### Results for crystals of four elements: Young's modulus, density and Debye temperature

The values in this table were calculated, not taken from elsewhere: Young's modulus, density and Debye temperature for 6 crystals of four elements, from PET-MAD-S 1.6 runs in UPET.

\begin{tabular}{lrrr}
\hline
crystal & Young's modulus (GPa) & density (g/cm³) & elastic Debye temperature (K) \\
\hline
ZrHf4CN4 (Imm2) & 354 & 12.1 & 496.74 \\
AlAgTe2O8 (P2/c) & 126 & 6.1 & 408.71 \\
Zn7Te5SeS (Cm) & 67 & 5.5 & 245.31 \\
Mg2CdC3N6 (C2/m) & 100 & 3.3 & 494.29 \\
SrAu2SiS4 (I222) & 28 & 5.6 & 159.64 \\
La2InAu2Ge (P3m1) & 65 & 9.4 & 183.05 \\
\hline
\end{tabular}

The lowest Young's modulus belonged to SrAu2SiS4 (28 GPa) and the highest Young's modulus to ZrHf4CN4 (354 GPa). There was a general tendency for a higher Young's modulus to go with a higher Debye temperature. This did not hold for AlAgTe2O8 compared with Mg2CdC3N6. With a higher Young's modulus of 126 GPa against 100 GPa, AlAgTe2O8 still had a lower Debye temperature, 408.71 K against 494.29 K.